### Elastic constant C44, bulk modulus and maximum zone-centre phonon frequency without LO shift of crystals of space group R3m

For 12 crystals of space group R3m I have computed the elastic constant C44, bulk modulus and maximum zone-centre phonon frequency without LO shift with PET-OMAD-S, using UPET 0.3.1. The results are collected in the table below. Unlike the other columns, the mean atomic mass requires no calculation of the kind described here, since it is fixed by the formula.

```
crystal	C44 (GPa)	bulk modulus (GPa)	max. phonon at Γ, no LO shift (cm⁻¹)	mean atomic mass (u)
SiSn2Pb5	11	33	287.08	162.7
Si3Ge	43	82	487.68	39.2
Ga2In5As6N	23	60	493.35	84.1
Al5As2P2N	34	85	683.37	36.1
Si3Ge3Sn2	27	63	374.75	67.4
TaVMoC2	86	258	681.89	70.4
LuScBiSb	45	56	215.73	137.7
Ga2In3Sb4As	19	45	235.30	104.6
VWPC	72	228	712.42	69.4
CdCu4S5	14	83	327.19	52.7
In5As3N2	21	70	494.23	82.7
TiAl2Cu	53	101	324.03	41.3
```

I find that bulk modulus and elastic constant C44 tend to rise together: where the bulk modulus is higher, the elastic constant C44 is usually higher as well. Consider CdCu4S5 and LuScBiSb. The bulk modulus is 83 GPa for CdCu4S5 and 56 GPa for LuScBiSb, so CdCu4S5 has the higher bulk modulus. Its elastic constant C44, however, is lower: 14 GPa, as against 45 GPa. No crystal in the table exceeds TaVMoC2 in elastic constant C44 (86 GPa), and none falls below SiSn2Pb5 (11 GPa). If I take only the 3 crystals that contain indium, the mean elastic constant C44 comes to 21 GPa. The remaining crystals give a mean of 43 GPa.